**Density, lattice parameter b and lattice parameter a across a set of crystals of space group P2/m that contain sulfur**

For 15 crystals of space group P2/m that contain sulfur we list here the density, lattice parameter b and lattice parameter a, which were obtained from calculations with LDA, carried out in CP2K.

\begin{tabular}{lrrr}
\hline
crystal & density (g/cm³) & b (Å) & a (Å) \\
\hline
Sn4TeSeS2 & 6.1 & 4.171 & 7.1806 \\
Pb3SeS2 & 8.3 & 4.157 & 7.1958 \\
Sn3SeS2 & 5.8 & 4.080 & 7.0583 \\
Sb2TeSeS & 6.1 & 4.056 & 7.0235 \\
Cd3SeS2 & 6.5 & 3.853 & 6.6886 \\
Al2Si2TeS & 3.2 & 3.822 & 6.5455 \\
Ge3SeS2 & 5.2 & 3.797 & 6.5782 \\
ZrSnS4 & 4.4 & 3.602 & 5.5743 \\
Zn3SeS2 & 5.6 & 3.559 & 6.4292 \\
Al4Se3S3 & 3.7 & 3.535 & 6.1176 \\
GeSnS4 & 4.4 & 3.506 & 5.6155 \\
TiSnS4 & 4.2 & 3.485 & 5.4176 \\
VSnS4 & 4.4 & 3.408 & 5.2858 \\
SiSeS & 4.0 & 3.352 & 5.7896 \\
TiMoS4 & 4.3 & 3.214 & 5.5496 \\
\hline
\end{tabular}

The lattice parameter a broadly follows the lattice parameter b, so that crystals whose lattice parameter b is larger tend to have a lattice parameter a that is larger too. The tendency does not hold everywhere. Compared with Al4Se3S3, ZrSnS4 has the larger lattice parameter b (3.602 Å against 3.535 Å) but a lattice parameter a that is smaller, 5.5743 Å against 6.1176 Å.

TiSnS4 and SiSeS form another such case. The lattice parameter b of TiSnS4 (3.485 Å) is larger than that of SiSeS (3.352 Å), and still the lattice parameter a of TiSnS4 is smaller, at 5.4176 Å compared with 5.7896 Å. The lattice parameters a range from 5.2858 Å for VSnS4 up to 7.1958 Å for Pb3SeS2. The lattice parameter a increases throughout the series Ge3SeS2 6.5782 Å, Sn3SeS2 7.0583 Å, Pb3SeS2 7.1958 Å, in which one element descends its group of the periodic table. A mean lattice parameter a of 6.6735 Å is found for the 9 crystals that contain selenium, and of 5.6647 Å for the rest.

These results do not establish that each crystal can be made, since calculations of this kind cannot show that. Some of the crystals exist only on paper.